The table below lists the ionisation energy, mean nearest-neighbour distance, electron affinity and minimum direct gap of 10 films with (110) faces, as they were calculated with PBEsol in Quantum ESPRESSO 7.5.

```
crystal,crystal structure,film,ionisation energy (eV),mean nearest-neighbour distance (Å),electron affinity (eV),minimum direct gap (eV)
BaO(110),rock salt,9.8 Å,2.66,2.6006,1.2,1.54
RbAuO(110),I4/mmm,14.0 Å,3.30,2.2775,1.8,1.49
Sc4AlN5(110),I4/m,9.8 Å,3.58,2.0862,2.9,0.90
SnPbTe2(110),P4/mmm,6.4 Å,4.17,2.9438,3.4,0.75
ScPO4(110),I4_1/amd,4.7 Å,7.85,1.6426,3.6,4.25
ZnSe(110),zinc blende,12.0 Å,5.67,2.4042,4.0,1.70
InSb(110),zinc blende,13.8 Å,4.53,2.8113,4.0,0.50
GaSb(110),zinc blende,8.6 Å,4.55,2.6373,4.0,0.96
InAs(110),–,"9 Å, As at the surface",4.91,2.6198,4.1,0.83
BaPbTe2(110),–,"10 Å, Pb at the surface",5.32,3.1959,4.5,0.87
```

The highest ionisation energy in the table was that of ScPO4(110), 7.85 eV, and the lowest was that of BaO(110), 2.66 eV. Where the ionisation energy was higher, the electron affinity was mostly larger too. One exception was ScPO4(110): its ionisation energy was higher than that of InAs(110) (7.85 eV against 4.91 eV), yet its electron affinity, 3.6 eV, was smaller than the 4.1 eV of InAs(110).